This table gives calculated values of Fermi velocity and density of states near the Fermi level for 7 crystals that contain nickel. The calculations were done with AM05+SOC in Elk 10.4.9. Before these calculations, the crystal structures were relaxed with a different method, PBEsol. The mean atomic mass is fixed by the formula alone, so it does not depend on the calculations.

| crystal | structure | mean Fermi velocity (×10⁵ m/s) | DOS within 0.2 eV of the Fermi level (states/eV per atom) | mean atomic mass (u) |
|---|---|---|---|---|
| NiSi2 | fluorite | 6.498 | 0.297 | 38.3 |
| CoNiSn2 | P-3m1 | 5.500 | 0.617 | 88.8 |
| FeNi | P4/mmm | 4.379 | 0.643 | 57.3 |
| NiW | P4/mmm | 3.824 | 0.914 | 121.3 |
| NiRu | P4/mmm | 3.636 | 1.361 | 79.9 |
| MnNi | CsCl type | 2.977 | 0.751 | 56.8 |
| VNi2Si | Heusler | 2.812 | 0.849 | 49.1 |

There is a tendency here: the higher the density of states near the Fermi level, the lower the Fermi velocity. It does not hold for every pair. Not every pair follows this. The Fermi velocity of NiW (3.824 ×10⁵ m/s) is higher than that of MnNi (2.977 ×10⁵ m/s), even though NiW has a higher density of states near the Fermi level, 0.914 states/eV per atom against 0.751 states/eV per atom.